Band gaps for a set of crystals that contain oxygen

Listed here are band gaps for 9 crystals that contain oxygen. They were obtained from calculations with FLEUR at the PBE level. All calculations used geometries relaxed beforehand with PBEsol. The mean atomic mass requires no calculation beyond the formula of each crystal.

| crystal | structure | band gap (eV) | mean atomic mass (u) |
|---|---|---|---|
| La2SeO2 | P-3m1 | 2.467 | 77.8 |
| Ba2TaSnO6 | Fm-3m | 0.000 | 67.0 |
| HfNbO4 | R-3m | 0.000 | 55.9 |
| Ce2ZrO6 | P-3m1 | 1.900 | 51.9 |
| SrTi2PbO6 | I-42m | 1.910 | 48.7 |
| CaCoO2 | P4/mmm | 0.000 | 32.8 |
| TiNiO3 | R-3 | 0.960 | 30.9 |
| NaTi2O4 | spinel | 0.000 | 26.1 |
| Li4TeO5 | P-1 | 2.972 | 23.5 |

In these data the mean atomic mass is not a useful indicator of the band gap.